### Maximum atomic spin moment and gap between filled and empty levels for boron-doped crystals that contain carbon

7 boron-doped crystals that contain carbon, maximum atomic spin moment and gap between filled and empty levels. All values calculated with HSE06 in VASP. All crystal structures come from a prior relaxation with r2SCAN.

```
crystal	crystal structure	defect	max. spin moment of an atom (μB)	gap between filled and empty levels (eV)
Na2MgC2O6	R-3	B-doped, cell of 44 atoms	0.29	1.637
Y2CN2O2	P6_3/mmc	B-doped, cell of 42 atoms	0.33	0.859
HfSiC2	R3m	B-doped, cell of 28 atoms	0.18	0.000
CO2	P3_121	B-doped, cell of 54 atoms	0.22	0.408
GeSiC2	P-4m2	B-doped, cell of 32 atoms	0.22	0.000
CaC2	C2/m	B-doped, cell of 24 atoms	0.37	1.699
LiC	Immm	B-doped, cell of 32 atoms	0.38	2.194
```

The maximum atomic spin moment of B-doped LiC, 0.38 μB, is the largest in the table. That of B-doped HfSiC2, 0.18 μB, is the smallest. Gap between filled and empty levels and maximum atomic spin moment tend to rise together: where gap between filled and empty levels is larger, maximum atomic spin moment is mostly larger. Against the tendency: gap between filled and empty levels 1.637 eV for B-doped Na2MgC2O6 and 0.859 eV for B-doped Y2CN2O2, maximum atomic spin moment 0.29 μB and 0.33 μB. The maximum atomic spin moment of B-doped Na2MgC2O6 is thus smaller despite its larger gap between filled and empty levels.